### Crystals that contain nickel: Fermi velocity and density of states near the Fermi level

We calculated the Fermi velocity and density of states near the Fermi level of 13 crystals that contain nickel with RPBE, using GPAW 26.7.0. The results are listed below. The geometries used here come from earlier relaxations with PBEsol. Mean atomic masses need no calculation of the kind above. They are read off the chemical formula.

| crystal | structure | mean Fermi velocity (×10⁵ m/s) | mean atomic mass (u) | DOS within 0.2 eV of the Fermi level (states/eV per atom) |
|---|---|---|---|---|
| CoNiPdPt | Pmmm | 2.823 | 105 | 1.3 |
| MnNiPdPt | Pmmm | 3.366 | 104 | 0.9 |
| NiPbS2 | P-3m1 | 4.436 | 83 | 0.6 |
| NiPtS2 | P-3m1 | 3.320 | 79 | 0.6 |
| FeCoNiPd | Pmmm | 3.532 | 70 | 0.7 |
| MnCoNiPd | Pmm2 | 2.978 | 70 | 0.8 |
| NiPdSiGe | P4mm | 6.319 | 66 | 0.3 |
| CoNiCu2 | P4mm | 3.358 | 61 | 0.7 |
| NiSnS2 | P-3m1 | 4.939 | 60 | 0.7 |
| AlNiCu | I4mm | 6.516 | 50 | 0.4 |
| NiGeS2 | P-3m1 | 4.567 | 49 | 0.6 |
| CoNiS2 | P-3m1 | 3.073 | 45 | 0.8 |
| NiSi | Pmmn | 5.845 | 43 | 0.3 |

Of all entries, AlNiCu has the highest Fermi velocity (6.516 ×10⁵ m/s) and CoNiPdPt the lowest Fermi velocity (2.823 ×10⁵ m/s). Crystals with a higher density of states near the Fermi level mostly have a lower Fermi velocity. FeCoNiPd and NiPtS2 go against this tendency. FeCoNiPd has the higher density of states near the Fermi level (0.7 states/eV per atom against 0.6 states/eV per atom), yet its Fermi velocity is higher: 3.532 ×10⁵ m/s against 3.320 ×10⁵ m/s. Likewise, the Fermi velocity of NiSnS2 is higher than that of NiPbS2 (4.939 ×10⁵ m/s against 4.436 ×10⁵ m/s), even though NiSnS2 has the higher density of states near the Fermi level, 0.7 states/eV per atom against 0.6 states/eV per atom. For the 5 entries that contain cobalt, the mean Fermi velocity comes to 3.153 ×10⁵ m/s. The other entries average 4.913 ×10⁵ m/s. In the series NiGeS2 4.567 ×10⁵ m/s, NiSnS2 4.939 ×10⁵ m/s, NiPbS2 4.436 ×10⁵ m/s, one element moves down its group, but the Fermi velocity does not change in one direction throughout.